Below are 9 crystals of space group I-42d with their density and volume per atom, as calculated in UPET 0.3.1 with PET-OMat-S. The mean atomic mass column is taken from the formula rather than from the calculations.

```
crystal,density (g/cm³),volume per atom (Å³),mean atomic mass (u)
Si2GeC,3.9,15.1,35.20
CuBSe2,5.6,17.2,58.07
CdSiP2,3.9,21.7,50.61
CdGeP2,4.4,23.1,61.75
MgSnP2,3.3,25.6,51.24
CdSnP2,4.6,26.2,73.27
CdPbP2,5.7,27.9,95.39
In2SbAs,5.4,32.9,106.58
LiInTe2,4.6,34.1,94.24
```

CdPbP2 comes out with the highest density, at 5.7 g/cm³, while MgSnP2 has the lowest density, at 3.3 g/cm³. On the whole, the density and the mean atomic mass go up together: a higher density tends to come with a higher mean atomic mass.

CuBSe2 and LiInTe2 go the other way. Although the density of CuBSe2 (5.6 g/cm³) is higher than that of LiInTe2 (4.6 g/cm³), the mean atomic mass of CuBSe2 (58.07 u) is lower than that of LiInTe2 (94.24 u). LiInTe2 is the less dense of the two even though its atoms are heavier. The reason is that they take up more room, with a volume per atom of 34.1 Å³ against 17.2 Å³ for CuBSe2. In the series CdSiP2 3.9 g/cm³, CdGeP2 4.4 g/cm³, CdSnP2 4.6 g/cm³, CdPbP2 5.7 g/cm³, only one element changes, moving down a group, and the density goes up every time.